# Data brief: lattice parameter b, mean nearest-neighbour distance and density of crystals of space group Imma

This brief covers 8 crystals of space group Imma. For each, it gives lattice parameter b, mean nearest-neighbour distance and density. The values come from optB88-vdW calculations run in CP2K 2026.2.

| crystal | b (Å) | mean nearest-neighbour distance (Å) | density (g/cm³) |
|---|---|---|---|
| LaGa2 | 7.327 | 2.8494 | 6.533 |
| WMoO6 | 7.517 | 1.8216 | 5.495 |
| LaIn2 | 7.731 | 3.1218 | 7.026 |
| WSnSe4 | 8.183 | 2.5990 | 6.296 |
| WSnTe4 | 8.840 | 2.8096 | 6.677 |
| NbBiTe4 | 8.915 | 2.9024 | 6.384 |
| AlGaS3 | 9.632 | 2.3205 | 3.441 |
| AlGaSe3 | 10.408 | 2.4820 | 4.891 |

Sorting by mean nearest-neighbour distance roughly sorts by density too. The crystals with a larger mean nearest-neighbour distance mostly show a higher density. NbBiTe4 goes against this trend. Its mean nearest-neighbour distance is larger than that of WSnTe4, 2.9024 Å against 2.8096 Å. Yet its density is lower, 6.384 g/cm³ against 6.677 g/cm³. At the top of the mean nearest-neighbour distance range is LaIn2, with 3.1218 Å. At the bottom is WMoO6, with 1.8216 Å.